## Calculated band gap and effective hole mass for crystals that contain aluminium

For 6 crystals that contain aluminium, the band gap and effective hole mass given here were computed at the v2-sregTM level using VASP. The crystal structures used here had previously been relaxed with r2SCAN. Unlike the other columns, the mean atomic mass is obtained from the formula rather than from the calculations.

| crystal | structure | band gap (eV) | mean atomic mass (u) | hole mass (mₑ) |
|---|---|---|---|---|
| Sc2AlGaN4 | P3m1 | 2.834 | 30.33 | 3.5 |
| CaMgAlAgS4 | I-4 | 2.398 | 40.93 | 1.9 |
| Ca2AlAgS4 | I-42m | 2.144 | 42.91 | 1.9 |
| Mg2AlAgS4 | I-42m | 2.625 | 38.96 | 1.8 |
| LiAl3As2Se2 | P-4m2 | 2.035 | 49.46 | 0.5 |
| Al5SbAs4 | Imm2 | 1.055 | 55.64 | 0.4 |

Among the crystals listed, Sc2AlGaN4 has the largest effective hole mass, at 3.5 mₑ, while Al5SbAs4 has the smallest, at 0.4 mₑ. The band gaps and effective hole masses broadly follow each other: where the band gap is larger, the effective hole mass is mostly larger too. A case that does not fit is the comparison of Mg2AlAgS4 (band gap 2.625 eV, effective hole mass 1.8 mₑ) with Ca2AlAgS4 (band gap 2.144 eV, effective hole mass 1.9 mₑ), where the larger band gap is accompanied by a smaller effective hole mass.